PBEsol calculations performed in Quantum ESPRESSO 7.5 provide the transverse speed of sound, density and heat capacity at 300 K of the 7 crystals of space group P-43m collected here.

| crystal | transverse speed of sound (km/s) | density (g/cm³) | isobaric heat capacity at 300 K (J/(K·mol of atoms)) |
|---|---|---|---|
| Cd3HgSe4 | 1.5 | 6.24 | 24 |
| Ga4SbN3 | 2.6 | 6.13 | 21 |
| Cu3AgI4 | 1.4 | 6.01 | 25 |
| Mg3HgTe4 | 1.6 | 4.83 | 24 |
| Al3InAs4 | 2.9 | 4.27 | 23 |
| Li4Al4SiGe3 | 4.1 | 3.03 | 22 |
| Al3BP4 | 4.8 | 2.49 | 20 |

A higher density is, for most entries, accompanied by a lower transverse speed of sound. One exception concerns Cd3HgSe4 and Cu3AgI4. The density is higher for Cd3HgSe4 (6.24 g/cm³) than for Cu3AgI4 (6.01 g/cm³), whereas the transverse speed of sound is higher for Cd3HgSe4 (1.5 km/s) than for Cu3AgI4 (1.4 km/s). The highest density in the table belongs to Cd3HgSe4 (6.24 g/cm³), the lowest density to Al3BP4 (2.49 g/cm³). The 3 crystals that contain aluminium have a mean density of 3.26 g/cm³, compared with 5.80 g/cm³ for the others.